# Volume per atom and formation energy of crystals that contain silver

Below you will find 7 crystals that contain silver, together with their volume per atom and formation energy. These numbers were calculated using VASP 6.6.1 and PBE. The mean atomic mass in the table is not a result of the calculations. It follows directly from the chemical formula.

\begin{tabular}{lrrrr}
\hline
crystal & structure & mean atomic mass (u) & volume per atom (Å³) & formation energy (eV/atom) \\
\hline
V6ZnAg6 & R-3m & 78 & 16.85 & 0.48 \\
LiZrNbAg & Pmm2 & 75 & 18.28 & 0.19 \\
Ag2Pb3 & P-3m1 & 167 & 27.78 & 0.09 \\
Ag4SbAs & P4mm & 105 & 20.42 & 0.09 \\
AgBiS & Pnma & 116 & 29.26 & -0.06 \\
TiCoNiAg & P4mm & 68 & 13.64 & -0.14 \\
Ag3BrCl2 & P-6m2 & 79 & 23.31 & -0.40 \\
\hline
\end{tabular}

The volume per atom ranges from 13.64 Å³ for TiCoNiAg up to 29.26 Å³ for AgBiS. The mean atomic mass and the volume per atom tend to rise together in this table, although not without exception. Compare V6ZnAg6 with LiZrNbAg. Although V6ZnAg6 has the higher mean atomic mass of the two (78 u and 75 u), its volume per atom of 16.85 Å³ is smaller than the 18.28 Å³ of LiZrNbAg.